For 9 sheets that contain tellurium I ran rVV10 calculations in the unnamed plane-wave code. The table shows the resulting mean nearest-neighbour distance and layer spacing.

| crystal | form | mean nearest-neighbour distance (Å) | layer spacing (Å) |
|---|---|---|---|
| SnBiSbTe4 | parallel, Te over Bi | 3.134 | 14.45 |
| GePbTeSe2 | turned 180°, Se over Te | 2.812 | 10.22 |
| BiSbTeSe2 | parallel, Se over Bi | 2.956 | 10.17 |
| Si2Te | 3 layers | 2.447 | 10.15 |
| Ga2TeSe | 2 layers | 2.550 | 8.18 |
| CuTe | 4 layers | 2.633 | 7.13 |
| WTe2 | 3 layers | 2.768 | 7.12 |
| WTeSe | 3 layers | 2.646 | 6.87 |
| B2TeC | 4 layers | 1.801 | 6.24 |

The layer spacing ranges from 6.24 Å for B2TeC up to 14.45 Å for SnBiSbTe4. As a rough trend, the entries with a larger mean nearest-neighbour distance also have a larger layer spacing. I'd point to WTe2 and Si2Te as one exception. The mean nearest-neighbour distance is 2.768 Å for WTe2 and 2.447 Å for Si2Te, while the layer spacing is 7.12 Å for WTe2 and 10.15 Å for Si2Te, so the layer spacing of WTe2 is smaller despite its larger mean nearest-neighbour distance.